Calculations with PBEsol in Quantum ESPRESSO gave density, volume per atom and formation energy for 18 crystals that contain copper, as tabulated below.

```
crystal,structure,density (g/cm³),volume per atom (Å³),formation energy (eV/atom)
ZnCu2SiO4,P-3m1,5.586,10.574,-1.053
ScGaCu2O4,P-31m,5.416,11.717,-1.875
Al2CuRh,Heusler,7.002,13.069,-0.632
Sc4CuAg3O8,R-3m,5.426,13.292,-2.348
InCu7O4,P2/m,6.316,13.662,-0.404
AlCuRe2,Pmmm,13.880,13.846,0.257
CuAg2Rh,Cmmm,10.886,14.574,0.204
Al8Cu3Ir,C2,5.635,14.703,-0.304
Ti3Al2Cu,P2/m,4.814,15.012,-0.306
CuAgPtSn,F-43m,12.638,15.938,-0.130
LiCuAu2Se2,P-6m2,10.527,16.362,-0.110
Cu6TeSeS4,P3m1,5.409,18.321,-0.150
VCu3Se2S2,Cmm2,4.880,19.719,-0.552
Cu2BrCl,Pmc2_1,5.015,20.068,-0.363
CuAuSn2,P-31m,10.107,20.452,-0.137
MnCuTe2,P4/mmm,7.435,20.866,0.044
In2CuAgS4,P-4m2,4.949,22.198,-0.473
InCuTe2,I-42d,6.057,29.716,-0.206
```

In most pairs of crystals, the one with the higher density also has the higher formation energy. Compare Al2CuRh and Cu6TeSeS4: Al2CuRh has the higher density (7.002 g/cm³, 5.409 g/cm³), yet its formation energy of -0.632 eV/atom is lower than that of Cu6TeSeS4, -0.150 eV/atom.

The highest density in the table belongs to AlCuRe2 at 13.880 g/cm³, the lowest to Ti3Al2Cu at 4.814 g/cm³. ScGaCu2O4 (density 5.416 g/cm³, formation energy -1.875 eV/atom) and Cu6TeSeS4 (density 5.409 g/cm³, formation energy -0.150 eV/atom) match closely in density but not in formation energy. The 3 crystals that contain sulfur have a mean density of 5.079 g/cm³. The others average 7.783 g/cm³.